I run PBE calculations in GPAW for 6 crystals of space group P6_3/mmc, and the table shows the resulting volume per atom and density of states near the Fermi level. Unlike the other columns, the mean atomic mass follows directly from the formula.

| crystal | mean atomic mass (u) | volume per atom (Å³) | DOS within 0.2 eV of the Fermi level (states/eV per atom) |
|---|---|---|---|
| Pt2B | 133.66 | 13.0 | 0.574 |
| Ru3Re | 122.35 | 14.0 | 0.724 |
| TiRuSn | 89.22 | 16.9 | 0.677 |
| CsCuCl3 | 60.56 | 28.2 | 0.820 |
| VHI | 59.62 | 23.8 | 1.242 |
| NbN | 53.46 | 10.8 | 0.691 |

Crystals with a higher density of states near the Fermi level mostly have a larger volume per atom as well, though not without exception. Compare Ru3Re with TiRuSn. The density of states near the Fermi level is 0.724 states/eV per atom for Ru3Re and 0.677 states/eV per atom for TiRuSn. The volume per atom is 14.0 Å³ and 16.9 Å³. So Ru3Re has the higher density of states near the Fermi level and yet the smaller volume per atom. The volume per atom is largest for CsCuCl3, at 28.2 Å³, and smallest for NbN, at 10.8 Å³.